## Table of band gaps for crystals that contain tellurium

Calculated with MS2 in GPAW, the band gaps of 16 crystals that contain tellurium are set out below. All crystal structures were relaxed beforehand with PBEsol. The column of mean atomic mass follows directly from each formula rather than from the calculations.

```
crystal,structure,band gap (eV),mean atomic mass (u)
Al2CdTe2Se2,P1,0.834,83
TiTe,NiAs type,0.000,88
NaLiGa2Te4,P-42c,1.164,85
LiAlTe2,I-42d,2.663,72
ZnBeTeSe,R3m,1.912,70
LaSbTe,P4/nmm,0.000,129
GaIn3Te2Se2,C2,0.000,103
CdTe,P6_222,0.419,120
Mg6TeSeS4,P3,3.389,40
Ga2TeS,R-3m,0.000,75
CdTe,rock salt,0.000,120
CrTe,NiAs type,0.000,90
Zn10TeSe8S,Cm,1.316,72
TaCu3Te2Se2,Cmm2,1.196,98
FeTeS,Pmn2_1,0.675,72
SrHfSb2Te2,P4mm,0.000,127
```

Of the crystals listed, 6 contain selenium. Their mean band gap is 1.441 eV, compared with 0.492 eV for the others. Where the band gap is larger, the mean atomic mass is generally lower. One departure from the tendency involves TaCu3Te2Se2 and Ga2TeS. Although TaCu3Te2Se2 has the larger band gap of the two, at 1.196 eV against 0.000 eV, its mean atomic mass of 98 u is higher than the 75 u of Ga2TeS.

Whether every crystal listed here can actually be made is not established by these calculations. Some are known only on paper.